What follows is a table of 18 crystals of 5 elements. The density, formation energy, mean nearest-neighbour distance and band gap given for each were calculated in the unnamed code with r2SCAN+rVV10.

| crystal | structure | density (g/cm³) | formation energy (eV/atom) | mean nearest-neighbour distance (Å) | band gap (eV) |
|---|---|---|---|---|---|
| NaSr2LaTi4O12 | P-42m | 5.1 | -3.45 | 2.07 | 2.29 |
| Ca4TaNbAl2O12 | I4/mmm | 4.9 | -3.29 | 2.03 | 1.73 |
| Ba4TaNbAl2O12 | I4/mmm | 7.0 | -3.29 | 2.13 | 0.94 |
| BaSrZrSnO6 | F-43m | 6.3 | -3.11 | 2.22 | 5.14 |
| CaTi2PbSO5 | Amm2 | 5.2 | -2.74 | 2.01 | 2.00 |
| LaScFeBiO6 | R3 | 7.1 | -2.69 | 2.08 | 1.83 |
| Sr2Ti2P2OF2 | I4/mmm | 4.2 | -2.68 | 2.34 | 0.00 |
| BaNb2Al2Pb3O12 | I4mm | 8.0 | -2.63 | 2.09 | 1.37 |
| Sr2Ti2Bi2OF2 | I4/mmm | 6.9 | -2.39 | 2.43 | 0.00 |
| TiV4RuW2O20 | Pm | 4.1 | -2.23 | 1.74 | 0.27 |
| KNaLi6Pb2O8 | P1 | 5.1 | -1.70 | 2.01 | 1.99 |
| Mg2Zn2Cd2Se5S | P3m1 | 4.6 | -0.99 | 2.51 | 1.57 |
| TaNbW2Se4S4 | P-6m2 | 7.5 | -0.95 | 2.50 | 0.00 |
| Nb2WMoSe6S2 | Pmm2 | 6.7 | -0.92 | 2.50 | 0.00 |
| Ti2WTe2Se2S2 | P3m1 | 6.1 | -0.85 | 2.57 | 0.00 |
| WMo2Te2Se2S2 | P3m1 | 7.2 | -0.62 | 2.55 | 0.00 |
| CoNiPdIrSi8 | R3m | 6.3 | -0.38 | 2.35 | 0.00 |
| Re2WTe2Se2S2 | P3m1 | 9.0 | -0.25 | 2.54 | 0.00 |

The band gap tends to run against the formation energy. Crystals whose formation energy is higher mostly show a smaller band gap, though not in every case. The tendency does not hold for KNaLi6Pb2O8 and Ba4TaNbAl2O12. Here the crystal with the higher formation energy, KNaLi6Pb2O8 (-1.70 eV/atom against -3.29 eV/atom), has the larger band gap: 1.99 eV against 0.94 eV. Mg2Zn2Cd2Se5S and Sr2Ti2P2OF2 also do not follow the tendency. With -0.99 eV/atom, the formation energy of Mg2Zn2Cd2Se5S is higher than the -2.68 eV/atom of Sr2Ti2P2OF2, while the band gap of Mg2Zn2Cd2Se5S, 1.57 eV, is larger than that of Sr2Ti2P2OF2, 0.00 eV. The 3 crystals that contain barium have a mean band gap of 2.48 eV, the others one of 0.78 eV.